Calculations with PBE+D3(BJ)-ATM, performed in the unnamed code, provide the maximum zone-centre phonon frequency without LO shift and mean nearest-neighbour distance of the 7 crystals that contain gallium gathered in the following table.

| crystal | max. phonon at Γ, no LO shift (cm⁻¹) | mean nearest-neighbour distance (Å) |
|---|---|---|
| GaN (P6_3/mmc) | 647.32 | 1.9159 |
| GaN (wurtzite) | 672.06 | 1.9559 |
| AlGaIn2Se6 (P-6m2) | 349.91 | 2.5744 |
| GaPO4 (I-4) | 1014.59 | 1.5981 |
| GaN (zinc blende) | 530.14 | 1.9581 |
| AlGaIn2S6 (P-6m2) | 440.01 | 2.4360 |
| AlGaIn2O6 (P-6m2) | 709.84 | 1.9736 |

In most cases, a crystal with a larger mean nearest-neighbour distance than another has a lower maximum zone-centre phonon frequency without LO shift. An example of an exception is provided by AlGaIn2O6 and GaN (P6_3/mmc). The mean nearest-neighbour distance is larger for AlGaIn2O6 (1.9736 Å) than for GaN (P6_3/mmc) (1.9159 Å), but the maximum zone-centre phonon frequency without LO shift is higher for AlGaIn2O6, at 709.84 cm⁻¹ against 647.32 cm⁻¹. Of all entries, AlGaIn2Se6 shows the largest mean nearest-neighbour distance and GaPO4 the smallest. A consistent rise in mean nearest-neighbour distance appears down the group in the series AlGaIn2O6 1.9736 Å, AlGaIn2S6 2.4360 Å, AlGaIn2Se6 2.5744 Å.